For 13 crystals that contain zirconium I ran BLYP calculations in Quantum ESPRESSO 7.5. The table gives the resulting band gaps. Before computing the values, I relaxed the structures with PBEsol. The mean atomic mass follows from the formula alone.

| crystal | structure | mean atomic mass (u) | band gap (eV) |
|---|---|---|---|
| Zr2Hf3W3C4 | P3m1 | 109.79 | 0.000 |
| ZrTeO | P-4m2 | 78.27 | 0.000 |
| Zr4As4C | I4/mmm | 75.18 | 0.000 |
| ZrHfN2 | P4/mmm | 74.43 | 0.000 |
| ZrHfO4 | R-3m | 55.62 | 3.553 |
| Zr2P2S | P6_3/mmc | 55.29 | 0.000 |
| ZrNb7N8 | Pmmm | 53.35 | 0.000 |
| Zr2SN2 | P6_3/mmc | 48.50 | 0.705 |
| Zr3HfO8 | C2/m | 48.35 | 3.732 |
| Sr2ZrSnO6 | Pmm2 | 48.12 | 2.754 |
| ZrO2 | P2_1/c | 41.07 | 3.706 |
| Ba2Sc4ZrTiO12 | Pm | 39.28 | 2.583 |
| ZrGeO4 | I4_1/a | 37.98 | 3.976 |

- For Zr2SN2 and Zr3HfO8 the mean atomic mass is almost equal (48.50 u, 48.35 u). Their band gaps differ clearly, 0.705 eV and 3.732 eV.
- Where the mean atomic mass is higher, the band gap is mostly smaller.
- Compare ZrHfO4 and Zr2SN2. The mean atomic mass of ZrHfO4 is higher (55.62 u against 48.50 u), but its band gap, 3.553 eV, is larger than that of Zr2SN2, 0.705 eV.
- Crystals that contain oxygen (7 of them) show a mean band gap of 2.901 eV. The others show 0.117 eV.

I expect the BLYP band gaps to be on the small side compared with measurement.